### Results for crystals that contain cadmium: effective electron mass, band gap and effective hole mass

RPBE calculations in GPAW give the effective electron mass, band gap and effective hole mass shown below for 9 crystals that contain cadmium. All crystal structures had been relaxed with PBEsol before these calculations. Unlike the other columns, the mean atomic mass follows from the formula alone.

```
crystal,electron mass (mₑ),band gap (eV),hole mass (mₑ),mean atomic mass (u)
MgCd4O5 (I-4),0.107,0.41,0.325,55.4
Cd4HgTe5 (I-4),0.054,0.61,0.134,128.8
GaInCdTe4 (I-4),0.108,1.10,0.203,115.3
CdS (zinc blende),0.140,1.33,0.327,72.2
ZnCd2Te3 (Cmc2_1),0.085,1.04,0.223,112.2
Mg2ZnCdO4 (P3m1),0.259,1.12,1.190,36.3
CdPbTe2 (R3m),0.446,1.02,0.472,143.7
Zn2CdHgTe2Se2 (Pm),0.046,0.39,0.122,107.1
Cd2Ag2AsPO8 (Amm2),0.310,0.62,1.986,48.2
```

- Broadly, a crystal with a larger effective electron mass also has a larger effective hole mass.
- One case against the tendency is GaInCdTe4 versus MgCd4O5: effective electron mass 0.108 mₑ against 0.107 mₑ, but effective hole mass 0.203 mₑ against 0.325 mₑ, so the effective hole mass of GaInCdTe4 is smaller.
- The 3 crystals that contain oxygen have a mean effective hole mass of 1.167 mₑ, the others one of 0.247 mₑ.
- Of all entries, Cd2Ag2AsPO8 has the largest effective hole mass, at 1.986 mₑ, and Zn2CdHgTe2Se2 the smallest, at 0.122 mₑ.

Calculations of this kind do not show whether all of these crystals can be made, and some exist only on paper.